**Table of maximum gap near the Fermi level and maximum shift of a host atom for point defects in crystals that contain nitrogen**

The table lists the maximum gap near the Fermi level and maximum shift of a host atom of 13 point defects in crystals that contain nitrogen, calculated with GFN1-xTB in tblite.

| crystal | crystal structure | defect | max. gap near the Fermi level (eV) | max. shift of a host atom (Å) |
|---|---|---|---|---|
| Si9Ge3N16 | P1 | Ge-on-Si antisite (site 9 of 9), cell of 28 atoms | 3.9 | 0.13 |
| BN | Fmm2 | Li interstitial, cell of 25 atoms | 3.8 | 0.16 |
| B6PN5 | P31m | O interstitial, cell of 37 atoms | 2.9 | 0.65 |
| AlB7N8 | Cm | Li interstitial, cell of 49 atoms | 2.7 | 0.21 |
| HfSi5N8 | I-4 | Li interstitial, cell of 29 atoms | 2.3 | 0.29 |
| B2AsN | P-4m2 | As-on-N antisite, cell of 32 atoms | 1.9 | 0.33 |
| Si5SnN8 | R-3m | O interstitial, cell of 29 atoms | 1.6 | 0.51 |
| AlB5N6 | Cm | O interstitial, cell of 37 atoms | 1.6 | 0.88 |
| B6P5N | Cm | B vacancy (site 2 of 4), cell of 35 atoms | 1.6 | 0.31 |
| B2PN | Cm | N interstitial, cell of 37 atoms | 1.2 | 0.50 |
| HfSi4GeN8 | I-4 | Si interstitial, cell of 29 atoms | 1.1 | 0.98 |
| Si2GeN4 | Imma | Si vacancy (6-fold site), cell of 27 atoms | 1.1 | 0.68 |
| Si4GeSnN8 | R3m | N vacancy (next to 3 Si and 1 Sn), cell of 27 atoms | 0.6 | 0.58 |

In most cases, a crystal whose maximum shift of a host atom is larger has a smaller maximum gap near the Fermi level. An exception: the O interstitial in B6PN5, with a larger maximum shift of a host atom than the B vacancy in B6P5N (0.65 Å against 0.31 Å), has a maximum gap near the Fermi level of 2.9 eV, which is larger than the 1.6 eV of the B vacancy in B6P5N. The same deviation also occurs for the O interstitial in AlB5N6 and the N vacancy in Si4GeSnN8. With 0.88 Å, the O interstitial in AlB5N6 has the larger maximum shift of a host atom of the two (the N vacancy in Si4GeSnN8: 0.58 Å), yet its maximum gap near the Fermi level of 1.6 eV is larger than the 0.6 eV of the N vacancy in Si4GeSnN8. In the table, the Ge-on-Si antisite in Si9Ge3N16 has the largest maximum gap near the Fermi level, at 3.9 eV, and the N vacancy in Si4GeSnN8 has the smallest maximum gap near the Fermi level, at 0.6 eV.